In the following table I have gathered the band gaps of 9 crystals that contain barium, which were obtained from WC calculations carried out in SIESTA 5.4.2. For the structures, I used geometries that had been relaxed earlier with PBEsol. While the other values come from the calculations, the mean atomic mass is fixed by the formula of each crystal.

| crystal | structure | band gap (eV) | mean atomic mass (u) |
|---|---|---|---|
| BaCo2As2 | I4/mmm | 0.00 | 81 |
| BaPbO3 | cubic perovskite | 0.00 | 79 |
| Ba2Ni5Ge4 | C2/m | 0.00 | 78 |
| Ba2ZrPbO6 | P4/mmm | 0.39 | 67 |
| Ba2ZrSnO6 | P4/mmm | 2.15 | 58 |
| Ba2ZrRuO6 | P4/mmm | 0.00 | 56 |
| Ba2TiSnO6 | P4/mmm | 1.82 | 54 |
| BaSr3Zr2Sn2O12 | I4mm | 2.41 | 51 |
| BaCaTi2O6 | Fm-3m | 1.78 | 37 |

There is a tendency in the table for a larger band gap to go together with a lower mean atomic mass, even if not every crystal fits it. When Ba2ZrPbO6 and Ba2ZrRuO6 are compared, the tendency is reversed: Ba2ZrPbO6 has the larger band gap, 0.39 eV against 0.00 eV, yet its mean atomic mass is higher, 67 u against 56 u. Another case that goes against the trend involves Ba2ZrSnO6 and BaCaTi2O6, where the band gap of Ba2ZrSnO6 (2.15 eV) is larger than that of BaCaTi2O6 (1.78 eV), while the mean atomic mass of Ba2ZrSnO6, at 58 u, is higher than that of BaCaTi2O6, at 37 u. A mean band gap of 2.13 eV is found for the 3 crystals that contain tin, against 0.36 eV for all the others.